Table of volume per atom and band gap for crystals that contain silicon

This table covers 12 crystals that contain silicon. For each one it gives the volume per atom and band gap. We calculated these with PBE+D3, using Quantum ESPRESSO.

| crystal | structure | volume per atom (Å³) | band gap (eV) |
|---|---|---|---|
| Ca2SiCO6 | R32 | 13.3 | 3.87 |
| LuSi2 | P6/mmm | 17.7 | 0.00 |
| SiC | rock salt | 8.2 | 0.00 |
| Mg2SiO4 | spinel | 9.5 | 4.94 |
| Mg4SiSnO8 | F-43m | 10.6 | 3.11 |
| SiO2 | P3_221 | 12.8 | 5.85 |
| SiC | zinc blende | 10.4 | 1.37 |
| Si5C3 | P-43m | 12.6 | 0.00 |
| SiO2 | rutile | 7.9 | 5.30 |
| SiPbC2 | P-4m2 | 13.9 | 1.02 |
| SiO2 | P4_12_12 | 14.2 | 5.67 |
| SiC | wurtzite | 10.4 | 2.30 |

In the table, the volume per atom ranges from 7.9 Å³ for SiO2 (rutile) to 17.7 Å³ for LuSi2. So LuSi2 has the largest volume per atom and SiO2 (rutile) the smallest volume per atom. For these crystals, the band gap does not follow the volume per atom in any clear way. Compare SiO2 (P3_221) and Si5C3. Their volume per atom is nearly equal, at 12.8 Å³ and 12.6 Å³. Their band gap differs clearly, at 5.85 eV and 0.00 eV.